**Crystals of space group Pnnm that contain arsenic, computed band gaps**

For 7 crystals of space group Pnnm that contain arsenic, band gaps were calculated with PBEsol, using Quantum ESPRESSO. The results are tabulated below. Mean atomic mass is not a calculated result. It follows from the formula.

```
crystal    mean atomic mass (u)  band gap (eV)
TiAs2                        66          0.000
FeAs2                        69          0.261
OsAs2                       113          0.644
Ca3In2As4                    72          0.173
NiAs2                        70          0.000
Mg2AsO5                      25          0.000
RuAs2                        84          0.452
```

In most pairs of crystals, the one with the higher mean atomic mass also has the larger band gap. Ca3In2As4 and FeAs2 break the pattern. Mean atomic mass: 72 u for Ca3In2As4, 69 u for FeAs2. Band gap: 0.173 eV for Ca3In2As4, 0.261 eV for FeAs2, so the band gap of Ca3In2As4 is smaller.